## Crystals of space group I-4: refractive index at 193 nm, density and onset of strong absorption

PBEsol calculations in VASP gave the refractive index at 193 nm, density and onset of strong absorption listed here for 13 crystals of space group I-4. Unlike the other columns, the mean atomic mass is fixed by the formula.

| crystal | refractive index at 193 nm | density (g/cm³) | mean atomic mass (u) | onset of absorption above 10 per μm (eV) |
|---|---|---|---|---|
| ZnCu2GeS4 | 2.54 | 4.486 | 49 | 1.5 |
| Na2AlBS4 | 2.47 | 2.286 | 27 | 4.2 |
| NaAlAgBS4 | 2.42 | 3.258 | 37 | 3.1 |
| AlAg2BS4 | 2.37 | 4.375 | 48 | 3.0 |
| Li2AlGaSe4 | 2.13 | 3.850 | 53 | 3.1 |
| MgCuAgSiSe4 | 2.12 | 4.864 | 67 | 2.0 |
| SiGeO4 | 2.06 | 2.947 | 27 | 5.8 |
| ZrZnCuAgSe4 | 1.93 | 5.586 | 80 | 1.8 |
| MgAg2SnSe4 | 1.91 | 5.242 | 84 | 1.4 |
| Sc2CuAgS4 | 1.85 | 3.733 | 49 | 2.0 |
| MgBeGe2P4 | 1.48 | 3.214 | 38 | 2.1 |
| CdCu2SiTe4 | 1.45 | 5.886 | 97 | 1.2 |
| Mg2SiSnAs4 | 1.21 | 4.041 | 62 | 1.8 |

Of all entries, SiGeO4 has the highest onset of strong absorption, at 5.8 eV, while CdCu2SiTe4 has the lowest, at 1.2 eV. Where the mean atomic mass is higher, the onset of strong absorption tends to be lower. The trend fails for MgCuAgSiSe4 against ZnCu2GeS4. With the higher mean atomic mass (67 u against 49 u), MgCuAgSiSe4 has the higher onset of strong absorption (2.0 eV against 1.5 eV). Li2AlGaSe4 and MgBeGe2P4 form one more exception, as Li2AlGaSe4 has the higher mean atomic mass of the two (53 u and 38 u) but a higher onset of strong absorption (3.1 eV and 2.1 eV). Averaged over the 5 crystals that contain copper, the onset of strong absorption is 1.7 eV, against 3.1 eV for the remainder.